### Computed maximum shift of a host atom and maximum gap near the Fermi level of selected oxygen interstitials

The maximum shift of a host atom and maximum gap near the Fermi level of 11 oxygen interstitials were calculated with PBEsol, using VASP 6.6.1, and are collected in the table.

| crystal | crystal structure | defect | max. shift of a host atom (Å) | max. gap near the Fermi level (eV) |
|---|---|---|---|---|
| SiGe2SnO8 | C2/m | O interstitial, cell of 37 atoms | 0.95 | 2.08 |
| MgTe | wurtzite | O interstitial, cell of 37 atoms | 0.92 | 1.78 |
| MgZnCd2O4 | Pm | O interstitial, cell of 33 atoms | 0.89 | 0.50 |
| Li2WO4 | spinel | O interstitial, cell of 29 atoms | 0.76 | 3.43 |
| HfO2 | I4_1/amd | O interstitial, cell of 31 atoms | 0.73 | 4.23 |
| Pb2TeSe | R-3m | O interstitial, cell of 29 atoms | 0.66 | 0.33 |
| GaAlN2 | P-4m2 | O interstitial, cell of 33 atoms | 0.59 | 2.19 |
| LuTaO4 | P2/c | O interstitial, cell of 25 atoms | 0.51 | 3.71 |
| SiC | P6_3mc | O interstitial, cell of 49 atoms | 0.47 | 1.42 |
| CuCrO2 | C2/m | O interstitial, cell of 33 atoms | 0.22 | 0.58 |
| CeO2 | fluorite | O interstitial, cell of 25 atoms | 0.17 | 1.73 |

With 4.23 eV, the O interstitial in HfO2 shows the largest maximum gap near the Fermi level of the crystals listed, whereas the O interstitial in Pb2TeSe shows the smallest maximum gap near the Fermi level, 0.33 eV. In this set, maximum gap near the Fermi level and maximum shift of a host atom do not appear to be related in any clear way.